### The net spin moment per atom and work function of films with (110) faces

For 10 films with (110) faces, the net spin moment per atom and work function were calculated with PBEsol in Quantum ESPRESSO, and the results are collected in the following table.

\begin{tabular}{lrrrr}
\hline
crystal & crystal structure & film & net moment per atom (μB) & work function (eV) \\
\hline
AlCoCuIr(110) & – & 8 Å, Co at the surface & 0.53 & 5.1 \\
Fe(110) & bcc & 7.9 Å & 2.39 & 5.0 \\
AlCoAgRu(110) & – & 8 Å, Ru at the surface & 0.55 & 5.0 \\
Al5Fe2Ni7(110) & – & 14 Å, Fe at the surface & 0.52 & 4.8 \\
Ni2CuPt(110) & – & 8 Å, Cu at the surface & 0.44 & 4.8 \\
Fe3Ni2(110) & C2/m & 11.3 Å & 1.80 & 4.8 \\
Mn2CoNi(110) & P4/mmm & 8.1 Å & 2.07 & 4.8 \\
Mn2CoAu(110) & P4/mmm & 4.2 Å & 2.32 & 4.7 \\
Co(110) & fcc & 7.3 Å & 1.70 & 4.5 \\
NiCu(110) & C2/m & 4.7 Å & 0.22 & 4.5 \\
\hline
\end{tabular}

Within this set of crystals, the net spin moment per atom shows no evident dependence on the work function. Averaged over the 3 crystals that contain copper, the net spin moment per atom amounts to 0.40 μB. For the rest of the table the corresponding mean is 1.62 μB. The largest net spin moment per atom in the table is found for Fe(110) (2.39 μB), and the smallest net spin moment per atom for NiCu(110) (0.22 μB).